Crystals of three elements: formation energy, density of states near the Fermi level and volume per atom

Below are 15 crystals of three elements. The columns give their formation energy, density of states near the Fermi level and volume per atom. These values come from PBE calculations in CP2K 2026.2. Mean atomic mass is taken from the formula. It is not part of the computed results.

| crystal | structure | formation energy (eV/atom) | DOS within 0.2 eV of the Fermi level (states/eV per atom) | volume per atom (Å³) | mean atomic mass (u) |
|---|---|---|---|---|---|
| TiAlC2 | P4/mmm | −0.0887 | 0.524 | 9.99 | 24.7 |
| V3CN2 | R32 | −0.8819 | 0.665 | 8.82 | 32.1 |
| Cr3MoN2 | Imm2 | −0.3127 | 0.771 | 10.40 | 46.7 |
| CrReS6 | P4/m | −0.1862 | 0.460 | 19.54 | 53.8 |
| CoPdSi2 | Pmc2_1 | −0.4882 | 0.297 | 13.36 | 55.4 |
| HfTiC2 | P-6m2 | −0.8135 | 0.144 | 11.27 | 62.6 |
| In2CO | R-3m | 0.1442 | 0.202 | 14.13 | 64.4 |
| WMo3N4 | P-6m2 | −0.4403 | 0.364 | 10.21 | 66.0 |
| Ru2SiGe | P2_1/m | −0.3477 | 0.736 | 14.49 | 75.7 |
| Ca2AuGe | Amm2 | −0.6555 | 0.627 | 25.73 | 87.4 |
| ScZrPd4 | F-43m | −0.5742 | 0.879 | 17.66 | 93.6 |
| Ag5AuSn2 | Pmm2 | −0.0278 | 0.297 | 19.57 | 121.7 |
| TiTaW2 | P4mm | −0.0017 | 1.173 | 16.64 | 149.1 |
| Au2PbSb2 | Cmcm | 0.2232 | 0.523 | 32.61 | 168.9 |
| Hg2BiBr | R3m | −0.1366 | 0.186 | 40.26 | 172.5 |

Crystals with a larger volume per atom mostly have a higher mean atomic mass as well. This is a tendency, not a strict rule. Compare CrReS6 with WMo3N4. The volume per atom is larger for CrReS6, at 19.54 Å³ against 10.21 Å³. The mean atomic mass of CrReS6, 53.8 u, is nevertheless lower than that of WMo3N4, 66.0 u.

Split the table by whether the crystals contain gold. The 3 that do have a mean volume per atom of 25.97 Å³. The rest have 15.56 Å³. Of all crystals here, Hg2BiBr has the largest volume per atom. Its value is 40.26 Å³. The smallest volume per atom is that of V3CN2, at 8.82 Å³.